Calculations with UPET at the PET-OMAD-S level have now been completed for 7 films with (100) faces that contain nitrogen, and the table gives their surface energy and mean nearest-neighbour distance.

```
crystal        crystal structure    film  surface energy (J/m²)  mean nearest-neighbour distance (Å)
Sc3In2N5(100)               C2/m  14.0 Å                    2.8                                2.141
ZnGeN2(100)               Pna2_1   5.4 Å                    1.5                                1.803
In5P3N2(100)                Imm2   3.9 Å                    0.6                                2.241
YSc2InN4(100)              I-4m2   9.2 Å                    1.0                                2.211
HfMoN2(100)                 Pnnm  10.1 Å                    2.1                                2.157
Nb4N3(100)                I4/mmm  10.9 Å                    1.4                                2.120
In3As2N(100)                Imm2   6.0 Å                    0.6                                2.296
```

For mean nearest-neighbour distance, the range runs from 1.803 Å for ZnGeN2(100) up to 2.296 Å for In3As2N(100). With some exceptions, the crystals whose surface energy is higher show a smaller mean nearest-neighbour distance. The trend does not hold for Sc3In2N5(100) and ZnGeN2(100). Although Sc3In2N5(100) has the higher surface energy (2.8 J/m² against 1.5 J/m²), its mean nearest-neighbour distance is larger: 2.141 Å against 1.803 Å. In the comparison of HfMoN2(100) with Nb4N3(100), we found a further exception. Here HfMoN2(100) has the higher surface energy (2.1 J/m² versus 1.4 J/m² for Nb4N3(100)), and still its mean nearest-neighbour distance is larger (2.157 Å versus 2.120 Å).